Listed are 8 films with (111) faces with their density of states near the Fermi level and work function, each calculated with PW91 in GPAW. Before these calculations, the structures were relaxed with PBE.

```
crystal      crystal structure                     film  DOS within 0.2 eV of the Fermi level (states/eV per atom)  work function (eV)
MnFe4(111)                   –   8 Å, Mn at the surface                                                      1.384               3.734
Co(111)                    fcc                   10.2 Å                                                      1.185               3.870
Fe(111)                      –   8 Å, Fe at the surface                                                      1.175               3.921
Co5Pt2(111)                  –  14 Å, Pt at the surface                                                      1.041               5.301
Fe4Ni(111)                   –   8 Å, Ni at the surface                                                      1.007               4.478
Fe4Ag(111)                   –   8 Å, Ag at the surface                                                      0.853               4.204
TiH2(111)             fluorite                   12.8 Å                                                      0.722               4.181
CoSi2(111)                   –  12 Å, Si at the surface                                                      0.529               4.958
```

At the extremes of work function stand Co5Pt2(111) with 5.301 eV and MnFe4(111) with 3.734 eV. The work function and the density of states near the Fermi level tend to move in opposite directions across the table. A counterexample is Co5Pt2(111), whose work function of 5.301 eV is larger than the 4.181 eV of TiH2(111), while its density of states near the Fermi level, 1.041 states/eV per atom, is higher than the 0.722 states/eV per atom found for TiH2(111). The 3 crystals that contain cobalt have a mean work function of 4.710 eV, the others one of 4.104 eV.